**Computed elastic constant C13, elastic constant C44 and Debye temperature for a set of crystals that contain indium**

All entries in the table below, the elastic constant C13, elastic constant C44 and Debye temperature of 17 crystals that contain indium, are results of calculations with PBEsol performed in the unnamed code.

| crystal | structure | C13 (GPa) | C44 (GPa) | elastic Debye temperature (K) |
|---|---|---|---|---|
| KInS2 | I4/mcm | 8 | 10.2 | 232.44 |
| GaIn4N5 | R-3m | 96 | 98.8 | 470.48 |
| InNi6Sn | P-6m2 | 124 | 61.2 | 388.50 |
| ScAl2InN4 | P-42m | 141 | 90.7 | 562.70 |
| ScIn3C3 | P-6m2 | 53 | 14.7 | 259.89 |
| In3Bi2P | P3m1 | 27 | 14.6 | 161.05 |
| AlGa2In3As6 | P3m1 | 32 | 25.3 | 273.83 |
| In4SbAsP2 | I-42m | 45 | 34.9 | 245.44 |
| InNiAu2 | P4/mmm | 141 | 44.6 | 203.81 |
| InBSbN | R3m | 41 | 32.1 | 356.05 |
| Y3Sc2InSb6 | P3m1 | 53 | 37.2 | 238.22 |
| InNi2Cu | P4/mmm | 142 | 105.9 | 387.89 |
| Be2InCuS4 | I-42m | 70 | 55.7 | 415.69 |
| GaInP2 | P-4m2 | 57 | 52.2 | 350.01 |
| In4C3 | R-3m | 56 | 53.5 | 365.77 |
| KInSe2 | R-3m | 23 | 21.1 | 230.49 |
| NbInO4 | I-4m2 | 139 | 21.7 | 370.25 |

As a rule, crystals with a higher elastic constant C13 also tend to have a higher elastic constant C44, though the tendency is not strict. Compare NbInO4 with In4C3. Although NbInO4 has the higher elastic constant C13 (139 GPa versus 56 GPa), its elastic constant C44 of 21.7 GPa is lower than that of In4C3, which is 53.5 GPa. The elastic constant C13 spans a range from 8 GPa for KInS2 to 142 GPa for InNi2Cu.